**A survey of crystals of space group Cmm2: computed formation energy, band gap and volume per atom**

Gathered in the table are 12 crystals of space group Cmm2, together with their formation energy, band gap and volume per atom as calculated with GPAW using LDA. The column of mean atomic masses derives from the formulas and not from the calculations.

\begin{tabular}{lrrrr}
\hline
crystal & formation energy (eV/atom) & band gap (eV) & mean atomic mass (u) & volume per atom (Å³) \\
\hline
SiGe2SnO8 & -2.24 & 2.005 & 35.0 & 9.45 \\
VCu3Se2S2 & -0.58 & 0.848 & 58.0 & 19.09 \\
Si2Ge3Sn2C & 0.26 & 0.000 & 65.4 & 20.75 \\
ZnCd3Se2S2 & -0.65 & 0.784 & 78.1 & 23.86 \\
HfSiGe2O8 & -2.64 & 2.401 & 40.0 & 9.60 \\
ZnAl2Se2S2 & -0.95 & 2.038 & 48.8 & 21.05 \\
SiGeSn2O8 & -2.23 & 1.793 & 38.8 & 10.03 \\
ZrSiGe2O8 & -2.62 & 2.405 & 32.7 & 9.63 \\
WSiGe2O8 & -2.24 & 0.000 & 40.4 & 9.45 \\
Si2Ge3Pb2C & 0.44 & 0.000 & 87.6 & 21.90 \\
HfGe2SnO8 & -2.42 & 1.999 & 47.5 & 10.58 \\
ZrGeSn2O8 & -2.43 & 2.147 & 44.1 & 11.26 \\
\hline
\end{tabular}

On the whole, the formation energy and the band gap move in opposite directions: where the formation energy is higher, the band gap is usually smaller. One pair that goes against it is VCu3Se2S2 and WSiGe2O8. Although VCu3Se2S2 has the higher formation energy, -0.58 eV/atom compared with -2.24 eV/atom, its band gap of 0.848 eV is larger than the 0.000 eV of WSiGe2O8.

As is usual for LDA, the calculated volumes are likely to be slightly smaller than measured values, and the densities correspondingly slightly too high.